# On the Fermi velocity and density of states near the Fermi level of crystals that contain antimony

This table collects calculated values of Fermi velocity and density of states near the Fermi level for 10 crystals that contain antimony. The calculations used PBE as implemented in Quantum ESPRESSO 7.5.

```
crystal           mean Fermi velocity (×10⁵ m/s)  DOS within 0.2 eV of the Fermi level (states/eV per atom)
GaSbP2 (P-4m2)                             5.194                                                       0.45
Ag3Sb (Pmm2)                               8.691                                                       0.30
HgSbSe2 (R-3m)                             6.676                                                       0.51
Mn2SbAs (P-6m2)                            3.881                                                       0.57
TaZnSb2 (R3m)                              2.111                                                       0.81
HgSbO2 (R-3m)                              2.495                                                       0.56
BSbN2 (R3m)                                4.795                                                       0.24
GaSbN2 (P-4m2)                             3.965                                                       0.36
AlInSbAs (R3m)                             7.676                                                       0.47
CrSb (NiAs type)                           4.672                                                       0.55
```

Where the Fermi velocity is higher, the density of states near the Fermi level is usually lower. HgSbSe2 and GaSbN2 form an exception. The Fermi velocity of HgSbSe2 (6.676 ×10⁵ m/s) is higher than that of GaSbN2 (3.965 ×10⁵ m/s). Even so, the density of states near the Fermi level of HgSbSe2 (0.51 states/eV per atom) is higher than that of GaSbN2 (0.36 states/eV per atom). The comparison of AlInSbAs and BSbN2 likewise runs against the tendency. AlInSbAs has a Fermi velocity of 7.676 ×10⁵ m/s, which is higher than the 4.795 ×10⁵ m/s of BSbN2. Its density of states near the Fermi level of 0.47 states/eV per atom is nevertheless higher than the 0.24 states/eV per atom of BSbN2. Among these crystals, TaZnSb2 reaches the highest density of states near the Fermi level. The crystal with the lowest density of states near the Fermi level is BSbN2.